# Crystals of space group R3m compared by degree of spin polarisation near the Fermi level, maximum atomic spin moment and mean nearest-neighbour distance

Each row of the table is one of 12 crystals of space group R3m, and the columns give the degree of spin polarisation near the Fermi level, maximum atomic spin moment and mean nearest-neighbour distance. These values were obtained by calculation with LDA in SIESTA.

```
crystal	degree of spin polarisation (%)	max. spin moment of an atom (μB)	mean nearest-neighbour distance (Å)
CrCdTe2	100.0	3.7	2.680
CrCdSe2	100.0	3.7	2.501
CrCdS2	99.8	3.6	2.366
ZnFeTe2	78.2	3.1	2.541
CoNi2Pd	69.3	1.7	2.434
FeNi2Pd	62.6	2.6	2.457
MgCrPCl	61.6	3.8	2.479
Ni2PdPt	60.9	0.7	2.475
CdCoSe2	27.9	1.5	2.379
CdCoTe2	18.2	1.1	2.527
Ti2Si3Sn2C3	6.3	0.5	2.131
ZnCoTe2	4.8	0.9	2.461
```

A crystal with a higher degree of spin polarisation near the Fermi level will, more often than not, also have a larger maximum atomic spin moment. CrCdS2 and MgCrPCl run against this tendency. CrCdS2 has the higher degree of spin polarisation near the Fermi level of the two (99.8 % and 61.6 %), while its maximum atomic spin moment is smaller (3.6 μB and 3.8 μB). Scanning the maximum atomic spin moment column, you will find the largest value for MgCrPCl, at 3.8 μB, and the smallest for Ti2Si3Sn2C3, at 0.5 μB. A close match in degree of spin polarisation near the Fermi level does not mean a close match in maximum atomic spin moment. With 61.6 % and 60.9 %, MgCrPCl and Ni2PdPt are nearly equal in degree of spin polarisation near the Fermi level, yet their maximum atomic spin moment is 3.8 μB and 0.7 μB. If we take only the crystals that contain chromium, there are 4 of them, and their mean maximum atomic spin moment is 3.7 μB. The remaining ones come to 1.5 μB.